Crystals that contain oxygen: mean nearest-neighbour distance and static permittivity

We calculated the mean nearest-neighbour distance and static permittivity of 8 crystals that contain oxygen with PBE, using VASP. The results are given in the table. The mean atomic mass needs no calculation. It follows from the formula.

| crystal | structure | mean atomic mass (u) | mean nearest-neighbour distance (Å) | static relative permittivity |
|---|---|---|---|---|
| Y2AsPO8 | I-4m2 | 34 | 1.751 | 10 |
| TaNbAs2O10 | P4mm | 42 | 1.736 | 15 |
| Mg2HfTiO6 | P4mm | 37 | 1.929 | 20 |
| CaTi2SnO6 | Amm2 | 35 | 1.958 | 21 |
| CaSO4 | F-43m | 23 | 1.604 | 3 |
| Sc2O3 | R-3c | 28 | 2.079 | 22 |
| HfSi2O6 | C2 | 37 | 1.666 | 5 |
| Ga3InO6 | R3 | 42 | 1.978 | 16 |

The highest static permittivity in the table is that of Sc2O3, 22. The lowest is that of CaSO4, 3. Crystals with a higher static permittivity mostly have a larger mean nearest-neighbour distance as well. The tendency does not hold for TaNbAs2O10 and Y2AsPO8. Although the static permittivity of TaNbAs2O10 is higher (15 against 10), its mean nearest-neighbour distance is smaller (1.736 Å against 1.751 Å).

Whether every crystal here can be made is not shown by calculations of this kind. Some of them exist only on paper.